**Computed density, formation energy and mean nearest-neighbour distance of selected crystals of four elements**

Calculations with r2SCAN in GPAW 26.7.0 provide the density, formation energy and mean nearest-neighbour distance of the 14 crystals of four elements compiled below. The mean atomic mass requires no calculation, since it is fixed by the chemical formula.

```json
[
  {"crystal": "Sn6Te2Se3S (C2/m)", "density (g/cm³)": 6.034, "formation energy (eV/atom)": -0.3327, "mean atomic mass (u)": 103.04, "mean nearest-neighbour distance (Å)": 2.99},
  {"crystal": "Zr4AlInN2 (P-6m2)", "density (g/cm³)": 6.567, "formation energy (eV/atom)": -1.2275, "mean atomic mass (u)": 66.84, "mean nearest-neighbour distance (Å)": 2.46},
  {"crystal": "YMg2SbC (P4/mmm)", "density (g/cm³)": 4.603, "formation energy (eV/atom)": -0.5510, "mean atomic mass (u)": 54.26, "mean nearest-neighbour distance (Å)": 2.46},
  {"crystal": "Ba3Si6N2O12 (P-3)", "density (g/cm³)": 4.141, "formation energy (eV/atom)": -2.8653, "mean atomic mass (u)": 34.80, "mean nearest-neighbour distance (Å)": 1.78},
  {"crystal": "CuAgAuSn (P3m1)", "density (g/cm³)": 10.225, "formation energy (eV/atom)": 0.0739, "mean atomic mass (u)": 121.77, "mean nearest-neighbour distance (Å)": 2.60},
  {"crystal": "NaCNO (R3m)", "density (g/cm³)": 1.938, "formation energy (eV/atom)": -1.0564, "mean atomic mass (u)": 16.25, "mean nearest-neighbour distance (Å)": 1.50},
  {"crystal": "AlGaInSb3 (P1)", "density (g/cm³)": 5.180, "formation energy (eV/atom)": -0.2424, "mean atomic mass (u)": 96.13, "mean nearest-neighbour distance (Å)": 2.68},
  {"crystal": "CdCu2SiO4 (Pmn2_1)", "density (g/cm³)": 5.778, "formation energy (eV/atom)": -1.4782, "mean atomic mass (u)": 41.45, "mean nearest-neighbour distance (Å)": 1.80},
  {"crystal": "Ti3Co3Si2Pb (P-62m)", "density (g/cm³)": 7.519, "formation energy (eV/atom)": -0.4234, "mean atomic mass (u)": 64.86, "mean nearest-neighbour distance (Å)": 2.39},
  {"crystal": "ZnSnSeS (P4/mmm)", "density (g/cm³)": 5.669, "formation energy (eV/atom)": -0.4141, "mean atomic mass (u)": 73.78, "mean nearest-neighbour distance (Å)": 2.76},
  {"crystal": "Ga2InBi2As (Cm)", "density (g/cm³)": 6.778, "formation energy (eV/atom)": -0.1406, "mean atomic mass (u)": 124.52, "mean nearest-neighbour distance (Å)": 2.60},
  {"crystal": "TaNbW2C4 (P2/m)", "density (g/cm³)": 13.326, "formation energy (eV/atom)": -0.2564, "mean atomic mass (u)": 86.20, "mean nearest-neighbour distance (Å)": 2.20},
  {"crystal": "Al2InSbAs2 (Imm2)", "density (g/cm³)": 4.574, "formation energy (eV/atom)": -0.4244, "mean atomic mass (u)": 73.40, "mean nearest-neighbour distance (Å)": 2.54},
  {"crystal": "GaInCdSe4 (P222)", "density (g/cm³)": 5.262, "formation energy (eV/atom)": -0.7320, "mean atomic mass (u)": 87.55, "mean nearest-neighbour distance (Å)": 2.49}
]
```

CuAgAuSn has the highest formation energy in the table (0.0739 eV/atom), and Ba3Si6N2O12 the lowest formation energy (−2.8653 eV/atom). A higher mean atomic mass generally goes with a higher formation energy in this set. The tendency does not hold for GaInCdSe4 relative to Ti3Co3Si2Pb: with 87.55 u against 64.86 u, GaInCdSe4 has the higher mean atomic mass, but its formation energy of −0.7320 eV/atom is lower than that of Ti3Co3Si2Pb, −0.4234 eV/atom. A mean formation energy of −1.8000 eV/atom is found for the 3 crystals that contain oxygen, against −0.4246 eV/atom for the rest.